## Point defects in crystals that contain silicon: maximum gap near the Fermi level and maximum atomic spin moment

This page collects the calculated maximum gap near the Fermi level and maximum atomic spin moment of 15 point defects in crystals that contain silicon, obtained with PBEsol in SIESTA. The structures were relaxed beforehand with PBE, a different method.

\begin{tabular}{lrrrr}
\hline
crystal & crystal structure & defect & max. gap near the Fermi level (eV) & max. spin moment of an atom (μB) \\
\hline
SiO2 & P3\_121 & B-doped, cell of 27 atoms & 5.38 & 0.2 \\
MgHfSi2O7 & C2 & Ga-doped, cell of 33 atoms & 4.62 & 0.1 \\
MgSiN2 & Pna2\_1 & 12.5\% B & 3.76 & 0.2 \\
ZrHfSi2O8 & I-4m2 & Si vacancy (site 1 of 2), cell of 35 atoms & 3.61 & 0.8 \\
Si5GeN8 & I-4 & Si vacancy (site 1 of 2), cell of 27 atoms & 2.90 & 0.7 \\
Si2GeO6 & C2 & Si vacancy, cell of 35 atoms & 2.86 & 1.0 \\
Zr2TiSiO8 & I-4m2 & Bi-doped, cell of 48 atoms & 2.57 & 0.3 \\
Si2GeN4 & P2\_1/m & 6.25\% C & 2.25 & 0.5 \\
Mg2SiSnN4 & I-4 & Ga-doped, cell of 32 atoms & 2.21 & 0.1 \\
Si5Ge7N16 & P1 & C-doped, cell of 28 atoms & 2.01 & 0.6 \\
SnSiO4 & C222\_1 & F-doped, cell of 24 atoms & 1.87 & 0.5 \\
SiC & wurtzite & Si vacancy, cell of 47 atoms & 1.43 & 0.3 \\
Si3N4 & P31c & N-on-Si antisite (site 2 of 2), cell of 28 atoms & 1.34 & 0.4 \\
SiGeO4 & P2\_1/c & Bi-doped, cell of 48 atoms & 1.31 & 0.2 \\
Hf3Si3N8 & R3 & Ge-doped, cell of 28 atoms & 1.18 & 0.3 \\
\hline
\end{tabular}

Across these crystals, maximum gap near the Fermi level and maximum atomic spin moment do not follow each other in any clear way. With 2.25 eV and 2.21 eV, Si2GeN4 with 6.25% C and Ga-doped Mg2SiSnN4 are close in maximum gap near the Fermi level, while their maximum atomic spin moment is clearly apart (0.5 μB and 0.1 μB). The 3 crystals that contain magnesium have a mean maximum atomic spin moment of 0.1 μB, the others one of 0.5 μB.